## Elemental crystals: longitudinal speed of sound, volume per atom and Poisson's ratio

The table below lists the longitudinal speed of sound, volume per atom and Poisson's ratio of 8 elemental crystals. All values were calculated with PET-MAD-S 1.6 in UPET 0.3.1.

```json
[
  {"crystal": "Te", "structure": "P3_221", "longitudinal speed of sound (km/s)": 2.2, "volume per atom (Å³)": 36.53, "Poisson's ratio": 0.300},
  {"crystal": "Sn", "structure": "diamond", "longitudinal speed of sound (km/s)": 3.4, "volume per atom (Å³)": 35.62, "Poisson's ratio": 0.285},
  {"crystal": "Hf", "structure": "fcc", "longitudinal speed of sound (km/s)": 2.9, "volume per atom (Å³)": 22.48, "Poisson's ratio": 0.338},
  {"crystal": "Ge", "structure": "P4_32_12", "longitudinal speed of sound (km/s)": 4.4, "volume per atom (Å³)": 20.85, "Poisson's ratio": 0.200},
  {"crystal": "Ti", "structure": "P6/mmm", "longitudinal speed of sound (km/s)": 6.2, "volume per atom (Å³)": 17.12, "Poisson's ratio": 0.271},
  {"crystal": "Al", "structure": "fcc", "longitudinal speed of sound (km/s)": 6.7, "volume per atom (Å³)": 15.93, "Poisson's ratio": 0.334},
  {"crystal": "Pd", "structure": "P6_3/mmc", "longitudinal speed of sound (km/s)": 4.4, "volume per atom (Å³)": 14.94, "Poisson's ratio": 0.392},
  {"crystal": "Cr", "structure": "bcc", "longitudinal speed of sound (km/s)": 6.5, "volume per atom (Å³)": 11.44, "Poisson's ratio": 0.188}
]
```

The volume per atom and the longitudinal speed of sound tended to move in opposite directions: where the volume per atom was larger, the longitudinal speed of sound was usually lower. An exception to this tendency was Ti: its volume per atom was larger than that of Pd (17.12 Å³ against 14.94 Å³), yet its longitudinal speed of sound was higher (6.2 km/s against 4.4 km/s).